### Computed values for point defects in crystals that contain hafnium: distance to the site's neighbours, change in volume per atom and maximum gap near the Fermi level

This table gives 11 point defects in crystals that contain hafnium and their distance to the site's neighbours, change in volume per atom and maximum gap near the Fermi level. All values come from PBE calculations run in GPAW.

\begin{tabular}{lrrrrr}
\hline
crystal & crystal structure & defect & mean distance to neighbours (Å) & change in volume (\%) & max. gap near the Fermi level (eV) \\
\hline
HfSiC2 & P3m1 & 16.7\% P & 2.357 & 9.184 & 0.42 \\
Ca2ZrHfS6 & R3 & Se-doped, cell of 30 atoms & 2.837 & 0.823 & 1.51 \\
HfSi3O8 & P2/m & 12.5\% N & 2.011 & 1.153 & 0.83 \\
ZrHf2TiO8 & Pmm2 & 12.5\% N & 2.124 & 1.401 & 0.82 \\
HfZnF6 & Fm-3m & Cr-doped, cell of 32 atoms & 2.072 & 0.994 & 3.77 \\
MgHfAl2O6 & Imm2 & Bi-doped, cell of 40 atoms & 2.473 & 2.853 & 2.80 \\
Ba2ZrHfO6 & P4/mmm & 8.33\% Cl & 2.530 & 5.154 & 3.04 \\
HfO2 & rutile & 25\% F & 2.315 & 4.953 & 3.27 \\
HfGeSn2O8 & Cmm2 & Bi-doped, cell of 24 atoms & 2.218 & 3.302 & 0.92 \\
HfSiO4 & F-43m & In-doped, cell of 24 atoms & 2.010 & 8.151 & 4.21 \\
HfSnS4 & I-4 & Mo-doped, cell of 30 atoms & 2.290 & -0.780 & 1.28 \\
\hline
\end{tabular}

- In this table, the distance to the site's neighbours and the maximum gap near the Fermi level show no clear relation.
- The maximum gap near the Fermi level ranges from 0.42 eV for HfSiC2 with 16.7% P to 4.21 eV for In-doped HfSiO4.
- A similar distance to the site's neighbours does not mean a similar maximum gap near the Fermi level. HfSi3O8 with 12.5% N and In-doped HfSiO4 have a distance to the site's neighbours of 2.011 Å and 2.010 Å, but a maximum gap near the Fermi level of 0.83 eV and 4.21 eV.